### Calculated Fermi velocity and maximum zone-centre phonon frequency without LO shift of crystals of two elements

For this exercise I calculated the Fermi velocity and maximum zone-centre phonon frequency without LO shift of 9 crystals of two elements with r2SCAN, running the unnamed code, and collected the results in the table below. The mean atomic mass in the table is not a result of the calculations. It follows from the formula alone.

| crystal | mean Fermi velocity (×10⁵ m/s) | mean atomic mass (u) | max. phonon at Γ, no LO shift (cm⁻¹) |
|---|---|---|---|
| HfIr3 (Cu3Au type) | 5.16 | 189 | 175.19 |
| SnBi (I-4m2) | 10.84 | 164 | 77.76 |
| AgPt (WC type) | 9.20 | 151 | 177.19 |
| ZnPt (WC type) | 8.05 | 130 | 234.61 |
| In2Rh (P4/mmm) | 7.48 | 111 | 208.74 |
| TiPd (Pmma) | 3.22 | 77 | 244.35 |
| Ni3Pd (Cu3Au type) | 2.95 | 71 | 271.15 |
| MoC (WC type) | 5.85 | 54 | 601.55 |
| Al2Co (antifluorite) | 5.86 | 38 | 332.28 |

No crystal in the table has a maximum zone-centre phonon frequency without LO shift above that of MoC (601.55 cm⁻¹) or below that of SnBi (77.76 cm⁻¹). As a rule, where the mean atomic mass is higher, the maximum zone-centre phonon frequency without LO shift is lower. Among the exceptions I count HfIr3 and SnBi. Here the crystal with the higher mean atomic mass, HfIr3 (189 u against 164 u), has the higher maximum zone-centre phonon frequency without LO shift (175.19 cm⁻¹ against 77.76 cm⁻¹).